# Calculated density of states near the Fermi level and formation energy for crystals that contain nitrogen

The table lists 9 crystals that contain nitrogen together with their density of states near the Fermi level and formation energy, as calculated with PBEsol in CP2K 2026.2. The mean atomic mass needs no calculation, since the formula fixes it.

| crystal | structure | DOS within 0.2 eV of the Fermi level (states/eV per atom) | mean atomic mass (u) | formation energy (eV/atom) |
|---|---|---|---|---|
| La3ScN | Pm-3m | 1.02 | 95.1 | -0.515 |
| Ti2NiCN2 | P3m1 | 0.51 | 32.4 | -0.911 |
| ZrWMoN3 | Imm2 | 0.49 | 68.8 | -0.700 |
| Hf2SN | P4/mmm | 0.48 | 100.8 | -1.357 |
| Hf3V2N5 | R-3m | 0.47 | 70.7 | -1.741 |
| TiNb2N3 | I4/mmm | 0.46 | 45.9 | -1.500 |
| Ti2GaN | R3m | 0.45 | 44.9 | -1.366 |
| HfTaN2 | P-3m1 | 0.40 | 96.9 | -1.381 |
| HfTiCN | R3m | 0.29 | 63.1 | -1.525 |

Of the crystals in the table, La3ScN has the highest formation energy, at -0.515 eV/atom, and Hf3V2N5 the lowest, at -1.741 eV/atom. Where the density of states near the Fermi level is higher, the formation energy is usually higher too. Hf3V2N5 and HfTaN2 go against this. The density of states near the Fermi level of Hf3V2N5 is higher (0.47 states/eV per atom versus 0.40 states/eV per atom), but its formation energy, -1.741 eV/atom, is lower than the -1.381 eV/atom of HfTaN2. Splitting the table, we find a mean formation energy of -1.501 eV/atom for the 4 crystals that contain hafnium and -0.998 eV/atom for the others.